For 6 crystals of space group R3m that contain tellurium, the effective hole mass, mean nearest-neighbour distance and effective electron mass were calculated with rev-vdW-DF2, using VASP. The results are given in the table below.

\begin{tabular}{lrrr}
\hline
crystal & hole mass (mₑ) & mean nearest-neighbour distance (Å) & electron mass (mₑ) \\
\hline
W4TeS7 & 0.834 & 2.443 & 0.6 \\
Zn4SnTeSe4 & 0.564 & 2.520 & 0.1 \\
MoTe2 & 1.524 & 2.731 & 0.5 \\
HgPb3Te4 & 0.417 & 3.003 & 0.1 \\
ScBiSb2Te6 & 0.181 & 3.017 & 0.5 \\
BiSbTe2Se & 0.135 & 3.039 & 0.1 \\
\hline
\end{tabular}

- The table shows a tendency for the mean nearest-neighbour distance to be smaller in crystals whose effective hole mass is larger.
- An exception is found in MoTe2 and W4TeS7: although the effective hole mass of MoTe2 is larger (1.524 mₑ against 0.834 mₑ), its mean nearest-neighbour distance is larger than that of W4TeS7 (2.731 Å against 2.443 Å).
- Of all crystals listed, BiSbTe2Se has the largest mean nearest-neighbour distance (3.039 Å), while W4TeS7 has the smallest (2.443 Å).